# Calculated electron affinity, surface energy, band gap and mean nearest-neighbour distance for films that contain oxygen

We calculated the electron affinity, surface energy, band gap and mean nearest-neighbour distance of 11 films that contain oxygen with PBE, using the unnamed plane-wave code. The table shows the results.

```json
[
  {"crystal": "AgReO4(001)", "crystal structure": "I4_1/a", "film": "14.5 Å", "electron affinity (eV)": 5.00, "surface energy (J/m²)": 0.16, "band gap (eV)": 2.438, "mean nearest-neighbour distance (Å)": 1.876},
  {"crystal": "V2Cd2O7(110)", "crystal structure": "C2/m", "film": "16.6 Å", "electron affinity (eV)": 4.61, "surface energy (J/m²)": 0.35, "band gap (eV)": 2.550, "mean nearest-neighbour distance (Å)": 1.814},
  {"crystal": "CO2(100)", "crystal structure": "P4_12_12", "film": "10.2 Å", "electron affinity (eV)": 4.21, "surface energy (J/m²)": -0.76, "band gap (eV)": 5.127, "mean nearest-neighbour distance (Å)": 1.323},
  {"crystal": "ScInCdO4(11-20)", "crystal structure": "R3m", "film": "7.0 Å", "electron affinity (eV)": 4.12, "surface energy (J/m²)": 0.89, "band gap (eV)": 1.509, "mean nearest-neighbour distance (Å)": 2.083},
  {"crystal": "HfGeO4(001)", "crystal structure": "I4_1/a", "film": "5.3 Å", "electron affinity (eV)": 4.11, "surface energy (J/m²)": 0.86, "band gap (eV)": 3.233, "mean nearest-neighbour distance (Å)": 1.849},
  {"crystal": "Ba2ZnMoO6(110)", "crystal structure": "Fm-3m", "film": "8.7 Å", "electron affinity (eV)": 3.80, "surface energy (J/m²)": 0.71, "band gap (eV)": 1.632, "mean nearest-neighbour distance (Å)": 2.108},
  {"crystal": "MgTiO3(11-20)", "crystal structure": "R-3", "film": "5.1 Å", "electron affinity (eV)": 3.62, "surface energy (J/m²)": 1.08, "band gap (eV)": 3.170, "mean nearest-neighbour distance (Å)": 1.894},
  {"crystal": "CaTiTeO2(11-20)", "crystal structure": "P3m1", "film": "5.5 Å", "electron affinity (eV)": 3.53, "surface energy (J/m²)": 0.31, "band gap (eV)": 0.815, "mean nearest-neighbour distance (Å)": 2.118},
  {"crystal": "Ca2PbO4(010)", "crystal structure": "Pbam", "film": "5.0 Å", "electron affinity (eV)": 3.29, "surface energy (J/m²)": 1.02, "band gap (eV)": 1.766, "mean nearest-neighbour distance (Å)": 2.194},
  {"crystal": "SrCeO3(11-20)", "crystal structure": "P3m1", "film": "3.9 Å", "electron affinity (eV)": 2.52, "surface energy (J/m²)": 0.68, "band gap (eV)": 1.956, "mean nearest-neighbour distance (Å)": 2.156},
  {"crystal": "Sr2ZrTiO6(100)", "crystal structure": "I4/m", "film": "5.7 Å", "electron affinity (eV)": 1.83, "surface energy (J/m²)": 0.82, "band gap (eV)": 3.567, "mean nearest-neighbour distance (Å)": 2.023}
]
```

Crystals with a larger mean nearest-neighbour distance mostly have a smaller band gap. An exception is SrCeO3(11-20), whose mean nearest-neighbour distance of 2.156 Å is larger than that of ScInCdO4(11-20) (2.083 Å), while its band gap, 1.956 eV, is larger than that of ScInCdO4(11-20), 1.509 eV. CO2(100) has the largest band gap in the table, 5.127 eV, and CaTiTeO2(11-20) has the smallest, 0.815 eV.